Substitution energy, distance to the site's neighbours, change in volume per atom and maximum atomic spin moment for sulfur-doped crystals

Below are substitution energy, distance to the site's neighbours, change in volume per atom and maximum atomic spin moment for 6 sulfur-doped crystals. The values were computed with PBE+D3(BJ), using the unnamed code.

| crystal | crystal structure | defect | substitution energy (eV) | mean distance to neighbours (Å) | change in volume (%) | max. spin moment of an atom (μB) |
|---|---|---|---|---|---|---|
| CaCl2 | R-3m | S-doped, cell of 48 atoms | 3.5 | 2.904 | −1.71 | 0.62 |
| Cd2BrCl3 | P3m1 | S-doped, cell of 24 atoms | 2.4 | 2.603 | −1.10 | 0.45 |
| MnBi2Te2Se2 | Cm | S-doped, cell of 28 atoms | −0.1 | 2.751 | −0.60 | 4.15 |
| HfTiCl8 | P2 | S-doped, cell of 30 atoms | 2.4 | 2.520 | −0.39 | 0.50 |
| ZrHfBr8 | P2 | S-doped, cell of 40 atoms | 2.4 | 2.368 | −0.29 | 0.48 |
| NaLiNb2Br12 | Pc | S-doped, cell of 32 atoms | 1.9 | 2.151 | 0.34 | 0.31 |

As a tendency, change in volume per atom is smaller in crystals whose distance to the site's neighbours is larger. S-doped MnBi2Te2Se2 and S-doped Cd2BrCl3 depart from this. The distance to the site's neighbours of S-doped MnBi2Te2Se2 is larger (2.751 Å against 2.603 Å), but its change in volume per atom is larger (−0.60 % against −1.10 %). Crystals that contain bromine (3 of them) average 2.374 Å in distance to the site's neighbours. The remaining crystals average 2.725 Å. Of the crystals listed, S-doped CaCl2 has the largest distance to the site's neighbours and S-doped NaLiNb2Br12 the smallest. The defects are neutral. Energies refer to atoms exchanged with the pure elements.